Table of band gaps, calculated with PBE+U in VASP 6.6.1, covering 7 crystals that contain hafnium. Geometries: taken from a prior relaxation with PBE. Mean atomic mass comes straight from the formula, not from the calculations.

```
crystal        structure  band gap (eV)  mean atomic mass (u)
Zr2HfTiSi4O16         C2            2.9                    32
HfTiO4            P2_1/m            3.4                    48
ZrHf2SiO8             P2            3.7                    50
HfMoO5              I4mm            1.2                    51
HfNb2WO8            C2/m            0.0                    56
Ba2HfTiO6         P4/mmm            2.1                    60
Ba2SrHf3O9        P4/mmm            3.6                    69
```

ZrHf2SiO8 has the largest band gap, at 3.7 eV. HfNb2WO8 has the smallest, at 0.0 eV. Sorting by band gap does not put the mean atomic mass in any recognisable order.